Below are defect formation energy, maximum shift of a host atom and outward shift of the neighbours of 13 point defects in crystals that contain selenium. All values were calculated with PET-OMat-S using UPET.

\begin{tabular}{lrrrrr}
\hline
crystal & crystal structure & defect & defect formation energy (eV) & max. shift of a host atom (Å) & mean outward shift of neighbours (Å) \\
\hline
Ti3SeS5 & – & Ti vacancy (next to 6 S), sheet, cell of 26 atoms & 5.571 & 1.39 & 0.3 \\
Zn2CdSeS2 & P3m1 & Se vacancy, cell of 23 atoms & 3.394 & 0.79 & -0.1 \\
Cd6SeS5 & Cm & S vacancy (site 4 of 5), cell of 23 atoms & 2.624 & 0.78 & -0.2 \\
MgPbTeSe & R3m & Te-on-Mg antisite, cell of 28 atoms & 2.905 & 0.55 & 0.2 \\
HfSeS & – & Se vacancy (site 1 of 3), sheet, cell of 26 atoms & 2.894 & 0.33 & 0.3 \\
Mg7Te6Se & R-3m & Te vacancy (site 2 of 3), cell of 41 atoms & 2.741 & 0.28 & 0.3 \\
Sn3Pb5Se8 & P2/m & Se-on-Pb antisite (site 3 of 3), cell of 32 atoms & 2.167 & 0.22 & 0.0 \\
Pb2TeSe & R-3m & Se vacancy, cell of 31 atoms & 2.146 & 0.19 & 0.0 \\
MgCdHgSe3 & P3m1 & Mg vacancy, cell of 23 atoms & 4.470 & 0.18 & 0.0 \\
ZnSe & wurtzite & Zn vacancy, cell of 35 atoms & 1.538 & 0.13 & -0.1 \\
CdPbTeSe & R3m & Te-on-Cd antisite, cell of 28 atoms & 1.467 & 0.11 & 0.0 \\
ZnCdSeS & Pmc2\_1 & Se-on-S antisite, cell of 32 atoms & 0.104 & 0.10 & 0.1 \\
PtSnSeS3 & Ima2 & Se-on-S antisite (next to 2 Pt and 1 Sn), cell of 24 atoms & 0.026 & 0.05 & 0.0 \\
\hline
\end{tabular}

The Ti vacancy in Ti3SeS5 has the highest defect formation energy in the table, 5.571 eV, and the Se-on-S antisite in PtSnSeS3 the lowest, 0.026 eV. Where the defect formation energy is higher, the maximum shift of a host atom is usually larger too. The trend breaks for the Mg vacancy in MgCdHgSe3 and the S vacancy in Cd6SeS5. Although the defect formation energy of the Mg vacancy in MgCdHgSe3 is higher, at 4.470 eV against 2.624 eV, its maximum shift of a host atom of 0.18 Å is smaller than the 0.78 Å of the S vacancy in Cd6SeS5.